The table lists the effective electron mass and band gap of 9 crystals of three elements. The values were calculated with PW91 in FLEUR MaX-R8.1. The crystal structures had been relaxed with PBEsol before these calculations. The mean atomic mass comes from the formula alone, not from the calculations.

| crystal | structure | mean atomic mass (u) | electron mass (mₑ) | band gap (eV) |
|---|---|---|---|---|
| AlGa2Sb3 | I-4m2 | 89 | 0.027 | 0.3 |
| Na2Zn3Te4 | P-43m | 84 | 0.101 | 1.0 |
| ZnSnO3 | R32 | 46 | 0.190 | 1.2 |
| K4HgP2 | R-3m | 60 | 0.300 | 1.1 |
| NaLi3Br4 | Pm-3m | 45 | 0.340 | 4.8 |
| Lu2Hf2O7 | Fd-3m | 74 | 0.534 | 2.5 |
| SrHCl | P6_3/mmc | 41 | 0.623 | 3.7 |
| TiSiO4 | Cmmm | 23 | 0.849 | 1.1 |
| ScAlO3 | R3c | 24 | 3.239 | 4.7 |

The table shows a tendency. The higher the mean atomic mass, the smaller the effective electron mass, in most cases. Lu2Hf2O7 goes against this tendency when set beside ZnSnO3. Its mean atomic mass is higher (74 u against 46 u). Its effective electron mass is larger (0.534 mₑ against 0.190 mₑ). The table holds 4 crystals that contain oxygen. The mean effective electron mass is 1.203 mₑ for these and 0.278 mₑ for the rest. Among these crystals, the effective electron mass is largest for ScAlO3 and smallest for AlGa2Sb3. The values are 3.239 mₑ and 0.027 mₑ.